Ionisation energy, minimum direct gap and electron affinity for films that contain aluminium: calculated values

We computed ionisation energy, minimum direct gap and electron affinity with r2SCAN+D3(BJ) in VASP 6.6.1 for 15 films that contain aluminium, and the table gives the results. The structures used here had already been relaxed with PBE.

| crystal | crystal structure | film | ionisation energy (eV) | minimum direct gap (eV) | electron affinity (eV) |
|---|---|---|---|---|---|
| Al2O3(0001) | R-3c | 17.5 Å | 6.9 | 5.58 | 1.312 |
| AlCuS2(110) | I-42d | 3.8 Å | 6.1 | 3.14 | 3.104 |
| AlIn2AsP2(11-20) | P3m1 | 4.2 Å | 5.7 | 2.30 | 3.579 |
| Al3AsP2(100) | I-4m2 | 3.9 Å | 6.1 | 2.58 | 3.661 |
| Al2CS(11-20) | R3m | 10.4 Å | 4.9 | 1.28 | 3.671 |
| AlAs(10-10) | wurtzite | 10.5 Å | 5.6 | 2.04 | 3.710 |
| Al2GaAs2N(100) | Imm2 | 7.6 Å | 5.5 | 1.71 | 3.740 |
| Al2AsP(11-20) | P3m1 | 7.9 Å | 5.9 | 2.13 | 3.813 |
| Al2TeC(11-20) | R3m | 11.0 Å | 4.7 | 0.92 | 3.855 |
| AlInSbP(11-20) | P3m1 | 8.5 Å | 5.1 | 1.50 | 3.931 |
| AlBSbAs(11-20) | R3m | 3.9 Å | 5.5 | 1.59 | 3.970 |
| AlGa4Sb5(11-20) | R3m | 8.8 Å | 4.8 | 1.19 | 3.991 |
| Al2Ga3P5(11-20) | R3m | 7.8 Å | 5.8 | 1.92 | 4.182 |
| Al3As2P(11-20) | P3m1 | 8.0 Å | 5.8 | 1.73 | 4.223 |
| Al4SbAsP2(11-20) | R3m | 10.1 Å | 5.2 | 1.09 | 4.516 |

As a rule, crystals with a larger minimum direct gap here have a smaller electron affinity, though not every pair follows it. Look at Al2Ga3P5(11-20) and Al2CS(11-20) to see that the rule is not strict: Al2Ga3P5(11-20) has a larger minimum direct gap (1.92 eV against 1.28 eV), but a larger electron affinity (4.182 eV against 3.671 eV). Of all entries, Al4SbAsP2(11-20) has the largest electron affinity, at 4.516 eV, and Al2O3(0001) the smallest, at 1.312 eV.